**Record of mean nearest-neighbour distance, density and formation energy for crystals of space group Cc**

This entry records the mean nearest-neighbour distance, density and formation energy of 14 crystals of space group Cc. The values came from SevenNet-l3i5 calculations run in SevenNet 0.13.0. Mean atomic masses were taken from the formulas, not from the calculations.

| crystal | mean nearest-neighbour distance (Å) | density (g/cm³) | mean atomic mass (u) | formation energy (eV/atom) |
|---|---|---|---|---|
| LiNbSO2 | 2.023 | 3.92 | 32.78 | -1.8628 |
| In3Sb2As | 2.761 | 5.37 | 110.48 | -0.1546 |
| NbSbO5 | 1.936 | 5.66 | 42.09 | -1.9048 |
| Ba2SO | 2.695 | 4.50 | 80.68 | -2.1760 |
| SiGeAs2O | 2.001 | 4.21 | 53.31 | -0.5112 |
| Si2CSO | 1.799 | 2.35 | 23.25 | -0.8798 |
| AlInO3 | 1.840 | 4.07 | 37.96 | -2.1973 |
| AgHgAsS3 | 2.375 | 5.56 | 79.93 | -0.1275 |
| AlGaPbO4 | 1.865 | 5.72 | 52.56 | -2.0811 |
| CrMoN2 | 2.065 | 7.93 | 43.99 | -0.4750 |
| CoNi2Ru | 2.479 | 9.97 | 69.35 | 0.0858 |
| MgZn2O3 | 1.993 | 4.55 | 33.84 | -1.8288 |
| BaAsBr | 2.978 | 4.71 | 97.39 | -1.0798 |
| GeCO4 | 1.456 | 3.57 | 24.77 | -1.2266 |

Of the crystals in the table, BaAsBr had the largest mean nearest-neighbour distance (2.978 Å) and GeCO4 the smallest mean nearest-neighbour distance (1.456 Å). In most cases, a crystal with a larger mean nearest-neighbour distance also showed a higher mean atomic mass. LiNbSO2 and AlGaPbO4 were one exception. Although LiNbSO2 had the larger mean nearest-neighbour distance (2.023 Å, against 1.865 Å for AlGaPbO4), its mean atomic mass of 32.78 u was lower than the 52.56 u of AlGaPbO4. The comparison of CrMoN2 with SiGeAs2O likewise gave an exception. With 2.065 Å, CrMoN2 had the larger mean nearest-neighbour distance (2.001 Å for SiGeAs2O), but its mean atomic mass (43.99 u) was lower than that of SiGeAs2O (53.31 u).

Not all of these crystals have necessarily been made. Some exist only on paper, and the calculations did not decide the question.